The table lists the density and band gap of 8 crystals of space group Cc, calculated with r2SCAN in the unnamed plane-wave code.

| crystal | density (g/cm³) | band gap (eV) |
|---|---|---|
| TiSiN2O | 2.836 | 2.839 |
| ZrSiN2O | 3.529 | 3.815 |
| Al2TeSeS | 3.557 | 3.035 |
| Cs3La3Si2Cl4 | 3.643 | 0.881 |
| Cs3La3Si2I4 | 4.195 | 0.764 |
| Ge2SiN4 | 5.099 | 3.169 |
| Cu2SiSe3 | 5.250 | 0.685 |
| HfSiN2O | 5.507 | 4.161 |

No crystal in the table exceeds HfSiN2O in density (5.507 g/cm³), and none falls below TiSiN2O (2.836 g/cm³). Sorting by band gap does not bring the values of density into any recognizable order. Replacing one element by the next heavier member of its group raises the density each time (TiSiN2O 2.836 g/cm³, ZrSiN2O 3.529 g/cm³, HfSiN2O 5.507 g/cm³).